Below are the density, birefringence, mean nearest-neighbour distance and effective electron mass for 9 crystals that contain nitrogen. All values come from LDA calculations that I ran in Quantum ESPRESSO 7.5.

| crystal | structure | density (g/cm³) | birefringence, extraordinary less ordinary index | mean nearest-neighbour distance (Å) | electron mass (mₑ) |
|---|---|---|---|---|---|
| AlBN2 | P-4m2 | 3.456 | 0.01 | 1.681 | 0.429 |
| YAlN2 | P3m1 | 4.337 | -0.14 | 1.963 | 0.261 |
| MgGeN2 | I-42d | 4.520 | 0.08 | 1.910 | 0.249 |
| Al5GaN6 | P31m | 3.843 | 0.05 | 1.883 | 0.306 |
| H4NF | P6_3mc | 1.072 | 0.00 | 1.152 | 0.618 |
| GaN | wurtzite | 6.274 | 0.04 | 1.929 | 0.191 |
| BN | wurtzite | 3.579 | 0.04 | 1.549 | 0.406 |
| GaAlN2 | P-4m2 | 4.852 | 0.00 | 1.894 | 0.278 |
| AlN | wurtzite | 3.318 | 0.05 | 1.879 | 0.316 |

Of all entries, MgGeN2 shows the highest birefringence (0.08), while YAlN2 shows the lowest birefringence (-0.14). Within this table, the effective electron mass does not follow the birefringence in either direction. Going down the group in BN 0.04, AlN 0.05, GaN 0.04, the birefringence shows no steady trend.